Data on outward shift of the neighbours and maximum gap near the Fermi level for calcium vacancies

Using VASP 6.6.1 at the PBEsol level, we calculated the outward shift of the neighbours and maximum gap near the Fermi level of 7 calcium vacancies. The table summarizes the results.

```
crystal  crystal structure                                       defect  mean outward shift of neighbours (Å)  max. gap near the Fermi level (eV)
Ca4Sb2O             I4/mmm  Ca vacancy (10-fold site), cell of 34 atoms                                   0.3                               0.938
CaLiN                 Pnma                 Ca vacancy, cell of 23 atoms                                  -0.4                               1.351
CaTe             rock salt                 Ca vacancy, cell of 31 atoms                                   0.0                               1.449
Ca6HfO8              Fm-3m                 Ca vacancy, cell of 29 atoms                                   0.1                               4.086
CaCl2                 Pnnm                 Ca vacancy, cell of 23 atoms                                   0.3                               4.150
CaCO3                 R-3c                 Ca vacancy, cell of 39 atoms                                   0.2                               5.018
CsCaF3    cubic perovskite                 Ca vacancy, cell of 34 atoms                                   0.2                               7.051
```

The largest maximum gap near the Fermi level belongs to the Ca vacancy in CsCaF3 (7.051 eV), the smallest to the Ca vacancy in Ca4Sb2O (0.938 eV). Across these crystals, the maximum gap near the Fermi level does not follow the outward shift of the neighbours in any evident way.